Below are maximum atomic spin moment, gap between filled and empty levels and distance to the site's neighbours of 9 point defects in crystals that contain fluorine. All values were calculated in VASP with r2SCAN.

```
crystal,crystal structure,defect,max. spin moment of an atom (μB),gap between filled and empty levels (eV),mean distance to neighbours (Å)
Cs2NaYF6,Fm-3m,16.7% S,0.55,0.0,2.7180
SrBrF,P4/nmm,"Te-doped, cell of 24 atoms",0.42,0.0,3.5254
BaF2,fluorite,"K-doped, cell of 24 atoms",0.09,0.0,2.7535
BaIF,P4/nmm,"S-doped, cell of 24 atoms",0.39,0.3,2.9512
Y2PF3,Cmmm,"Si-doped, cell of 24 atoms",0.23,1.0,2.8526
SrCa3F8,Pm-3m,6.25% O,0.73,1.9,2.6401
MgF2,P3_121,16.7% O,0.75,2.1,1.9536
BeF2,P3_121,16.7% O,0.75,2.2,1.6063
KIF4,I4/mcm,"S-doped, cell of 24 atoms",0.43,2.5,1.7821
```

At 3.5254 Å, the distance to the site's neighbours of Te-doped SrBrF is the largest distance to the site's neighbours in the table. At 1.6063 Å, that of BeF2 with 16.7% O is the smallest distance to the site's neighbours. As the distance to the site's neighbours rises, the gap between filled and empty levels mostly falls. The trend does not hold for S-doped BaIF and Cs2NaYF6 with 16.7% S. S-doped BaIF has the larger distance to the site's neighbours, 2.9512 Å against 2.7180 Å, but its gap between filled and empty levels is larger, 0.3 eV against 0.0 eV.